Calculation of band gaps for crystals with the wurtzite structure

Calculations were carried out with VASP at the G0W0@PBE level for 11 crystals with the wurtzite structure. The band gaps obtained are listed below. Structural relaxation had been performed with r2SCAN before the calculations reported here. The mean atomic mass is not a result of the calculations but follows directly from the chemical formula.

```
crystal,band gap (eV),mean atomic mass (u)
CdS,1.962,72.23
GaAs,1.272,72.32
ZnSe,2.338,72.18
SiC,3.140,20.05
SiSn,0.575,73.40
MgO,5.768,20.15
GaP,2.125,50.35
GaN,3.124,41.87
ZnS,3.382,48.72
BP,1.684,20.89
LiF,12.146,12.97
```

Of all entries, LiF has the largest band gap and SiSn the smallest, with 12.146 eV and 0.575 eV respectively. A higher mean atomic mass is, in most cases, accompanied by a smaller band gap. Not every pair fits. For ZnSe the mean atomic mass is 72.18 u and the band gap is 2.338 eV. For BP they are 20.89 u and 1.684 eV. The band gap of ZnSe is larger, although its mean atomic mass is higher. Descending one group in the series GaN 3.124 eV, GaP 2.125 eV, GaAs 1.272 eV, with all other elements unchanged, leads to a lower band gap at each step.